For 11 crystals of three elements I calculated the density and volume per atom with PBEsol, using Quantum ESPRESSO 7.5. The results are in the table below. The mean atomic mass needs no calculation and follows directly from each formula.

| crystal | structure | density (g/cm³) | mean atomic mass (u) | volume per atom (Å³) |
|---|---|---|---|---|
| LiSi2N3 | Cmc2_1 | 3.0 | 17.52 | 9.733 |
| VCrN2 | Pmm2 | 6.7 | 32.74 | 8.056 |
| NaCuCl2 | P3m1 | 2.9 | 39.36 | 22.731 |
| Zn4Ga2O7 | P6_3/mmc | 5.9 | 39.46 | 11.191 |
| Mn2Co3S2 | R-3m | 6.7 | 50.11 | 12.428 |
| ScTi6Mo | P-6m2 | 5.2 | 53.51 | 17.014 |
| ZrTi9Ge6 | Amm2 | 6.2 | 59.86 | 15.986 |
| Li2AgSb | F-43m | 5.8 | 60.88 | 17.525 |
| Cd5TeS4 | R3m | 5.1 | 81.79 | 26.548 |
| HfRu2Si2 | I4/mmm | 9.6 | 87.36 | 15.140 |
| GaTlSb2 | P4/mmm | 8.3 | 129.41 | 25.811 |

Of all entries, Cd5TeS4 has the largest volume per atom, at 26.548 Å³, and VCrN2 has the smallest, at 8.056 Å³. Where the volume per atom is larger, the mean atomic mass is usually higher too. One case against the trend: for NaCuCl2 the volume per atom is 22.731 Å³ and the mean atomic mass is 39.36 u, for HfRu2Si2 the volume per atom is 15.140 Å³ and the mean atomic mass is 87.36 u. The larger volume per atom here comes with the lower mean atomic mass.